Films with (100) faces that contain sulfur: band gap and surface energy

Here you find calculated band gap and surface energy for 7 films with (100) faces that contain sulfur. The method is PBE, and the program is Quantum ESPRESSO.

| crystal | crystal structure | film | band gap (eV) | surface energy (J/m²) |
|---|---|---|---|---|
| Zn4CdS5(100) | I-4m2 | 7.8 Å | 2.04 | 0.4 |
| Mg5Te2S3(100) | I-4m2 | 6.4 Å | 1.92 | 0.4 |
| Cd3TeSeS(100) | Imm2 | 4.4 Å | 1.60 | 0.2 |
| Sn2SeS(100) | Pmn2_1 | 8.2 Å | 0.96 | 0.3 |
| Ru2Sb2TeS(100) | P2_1 | 11.9 Å | 0.00 | 0.9 |
| RuGeS(100) | Pmn2_1 | 4.5 Å | 0.00 | 1.4 |
| CoMo2S4(100) | C2/m | 16.9 Å | 0.00 | 2.3 |

- Compare the band gap and surface energy columns. Mostly, where the band gap is larger, the surface energy is lower.
- Take Zn4CdS5(100) and Cd3TeSeS(100). The band gap of Zn4CdS5(100) is larger (2.04 eV vs. 1.60 eV), but its surface energy is higher (0.4 J/m² vs. 0.2 J/m²). This goes against the trend.
- The surface energy is highest for CoMo2S4(100) (2.3 J/m²) and lowest for Cd3TeSeS(100) (0.2 J/m²).